## Computed distance to the site's neighbours and maximum atomic spin moment for point defects in crystals that contain tin

The following table gives the distance to the site's neighbours and maximum atomic spin moment of 6 point defects in crystals that contain tin, as calculated with PBEsol in Quantum ESPRESSO.

```
crystal    crystal structure                      defect  mean distance to neighbours (Å)  max. spin moment of an atom (μB)
Hf2SiSnO8              I-4m2  In-doped, cell of 48 atoms                            1.993                               0.1
HfSn3O8                 C222                     12.5% N                            2.125                               0.7
SnSiO4                  Cmmm   N-doped, cell of 24 atoms                            1.784                               0.5
TiCo2Sn              Heusler                      25% Mo                            2.602                               1.1
MgRuSn4               I4/mcm  Fe-doped, cell of 24 atoms                            2.795                               0.6
SiSn3O8                 Cmmm   N-doped, cell of 24 atoms                            2.016                               0.6
```

The distance to the site's neighbours ranged from 1.784 Å for N-doped SnSiO4 to 2.795 Å for Fe-doped MgRuSn4. A tendency was apparent for the maximum atomic spin moment to be larger in crystals whose distance to the site's neighbours was larger. This did not hold for Fe-doped MgRuSn4 and HfSn3O8 with 12.5% N. The distance to the site's neighbours of Fe-doped MgRuSn4, 2.795 Å, exceeded that of HfSn3O8 with 12.5% N, 2.125 Å, but the maximum atomic spin moment of Fe-doped MgRuSn4 was smaller, at 0.6 μB against 0.7 μB.